## Calculated work function and mean nearest-neighbour distance of films that contain strontium

Using PBEsol in the unnamed code, the work function and mean nearest-neighbour distance were calculated for 9 films that contain strontium, and these values make up the table below.

| crystal | crystal structure | film | work function (eV) | mean nearest-neighbour distance (Å) |
|---|---|---|---|---|
| BaSrVO4(001) | – | 13 Å, Ba at the surface | 1.107 | 2.108 |
| Sr2N(11-20) | R-3m | 5.7 Å | 2.322 | 2.366 |
| Ba2Sr6Y(10-11) | – | 10 Å, Y at the surface | 2.622 | 3.824 |
| SrCaSb(100) | I4/mmm | 7.2 Å | 2.929 | 3.244 |
| Sr3Zn4Sb4(110) | Immm | 13.1 Å | 3.074 | 2.832 |
| SrAg2(110) | Imma | 10.1 Å | 3.203 | 2.897 |
| Sr2Ca2Bi2O(100) | Imm2 | 7.2 Å | 3.334 | 2.691 |
| SrNiAgAs2(100) | I-4m2 | 4.3 Å | 3.742 | 2.523 |
| Sr2HfRuO6(100) | I4/m | 11.2 Å | 4.279 | 2.064 |

The mean nearest-neighbour distance does not follow the work function in any obvious pattern across this set of crystals.